The table lists 13 nitrogen interstitials with their gap between filled and empty levels and maximum atomic spin moment. All values were calculated with r2SCAN in VASP. Relaxation of the structures was done earlier, with PBEsol.

\begin{tabular}{lrrrr}
\hline
crystal & crystal structure & defect & gap between filled and empty levels (eV) & max. spin moment of an atom (μB) \\
\hline
Si2GeN4 & P2\_1/m & N interstitial, cell of 29 atoms & 1.91 & 0.59 \\
AlN & zinc blende & N interstitial, cell of 55 atoms & 1.55 & 0.48 \\
Al5GaN6 & P31m & N interstitial, cell of 37 atoms & 0.85 & 0.45 \\
GaN & wurtzite & N interstitial, cell of 37 atoms & 0.40 & 0.44 \\
YAl4GaN6 & Cm & N interstitial, cell of 37 atoms & 0.38 & 0.42 \\
Li2SnN2 & P-3m1 & N interstitial, cell of 31 atoms & 0.59 & 0.35 \\
Hf2SN2 & Immm & N interstitial, cell of 26 atoms & 0.69 & 0.32 \\
Si3N4 & P6\_3/m & N interstitial, cell of 29 atoms & 1.29 & 0.32 \\
HfSi5N8 & I-4 & N interstitial, cell of 29 atoms & 0.72 & 0.29 \\
ScAlIn2N4 & C2/m & N interstitial, cell of 33 atoms & 1.06 & 0.28 \\
Sc3In2N5 & C2/m & N interstitial, cell of 31 atoms & 0.36 & 0.27 \\
Sc2GaIn2N5 & R3m & N interstitial, cell of 31 atoms & 0.00 & 0.24 \\
GaAlN2 & R-3m & N interstitial, cell of 33 atoms & 0.00 & 0.20 \\
\hline
\end{tabular}

The maximum atomic spin moment ranges from 0.20 μB for the N interstitial in GaAlN2 to 0.59 μB for the N interstitial in Si2GeN4. Crystals with a larger maximum atomic spin moment mostly have a larger gap between filled and empty levels as well.

An exception to the trend: the N interstitial in GaN has a larger maximum atomic spin moment than the N interstitial in ScAlIn2N4 (0.44 μB against 0.28 μB), but a smaller gap between filled and empty levels (0.40 eV against 1.06 eV). Of the crystals in the table, 3 contain indium. They average 0.26 μB in maximum atomic spin moment. The remaining crystals average 0.39 μB.